Computed distance to the site's neighbours and change in volume per atom of selected point defects in crystals that contain selenium

Calculated values of distance to the site's neighbours and change in volume per atom for 11 point defects in crystals that contain selenium follow. Method: PET-OMat-S. Program: UPET.

| crystal | crystal structure | defect | mean distance to neighbours (Å) | change in volume (%) |
|---|---|---|---|---|
| TiSe2O6 | P2_1/c | Sb-doped, cell of 36 atoms | 2.03 | 4.303 |
| Li4SeS | R-3m | 14.3% As | 2.57 | 1.644 |
| Li2H2SeO5 | P2_1 | 25% Hg | 2.64 | 6.360 |
| Zn5TeSe4 | I-4m2 | 10% Sb | 2.90 | 5.087 |
| RbLiSe | P4/nmm | Cd-doped, cell of 24 atoms | 2.77 | 3.434 |
| Cd4TeSe3 | Cm | 12.5% Sb | 2.85 | 3.372 |
| CdHgSeS | R3m | 14.3% As | 2.59 | 0.168 |
| CrAgSe2 | R3m | Co-doped, +1% biaxial strain in the (0001) plane, cell of 28 atoms | 2.54 | -1.589 |
| YSe | I4/mmm | Cl-doped, −2.4% biaxial strain in the (001) plane, cell of 32 atoms | 2.89 | 0.046 |
| Zn4TeSe3 | P3m1 | 16.7% Cl | 2.63 | 2.523 |
| Cd4Te3Se | R3m | 6.25% V | 2.71 | -0.900 |

In this set, the change in volume per atom is no guide to the distance to the site's neighbours.